The table lists the calculated distance to the site's neighbours and gap between filled and empty levels of 9 point defects in crystals that contain fluorine. All values were obtained with r2SCAN in VASP 6.6.1.

| crystal | crystal structure | defect | mean distance to neighbours (Å) | gap between filled and empty levels (eV) |
|---|---|---|---|---|
| Cs2PtF6 | P-3m1 | 16.7% Sr | 2.8651 | 0.14 |
| LiAsF6 | R-3 | Sn-doped, cell of 32 atoms | 1.9719 | 0.00 |
| Cs2SiF6 | Fm-3m | Sb-doped, cell of 36 atoms | 2.0344 | 0.74 |
| YF3 | ReO3 type | In-doped, cell of 32 atoms | 2.1072 | 6.88 |
| BaClF | P4/nmm | I-doped, cell of 24 atoms | 3.4334 | 5.42 |
| Rb2NaFeF6 | Fm-3m | Ba-doped, cell of 40 atoms | 2.8596 | 0.00 |
| AlF3 | R-3c | Ga-doped, cell of 32 atoms | 1.8792 | 8.23 |
| Cd2HgF6 | P-3m1 | Cu-doped, cell of 36 atoms | 2.2869 | 1.43 |
| Mg3CdF8 | C2/m | 12.5% O | 2.0860 | 2.15 |

Within this set, the gaps between filled and empty levels and distances to the site's neighbours show no evident correlation.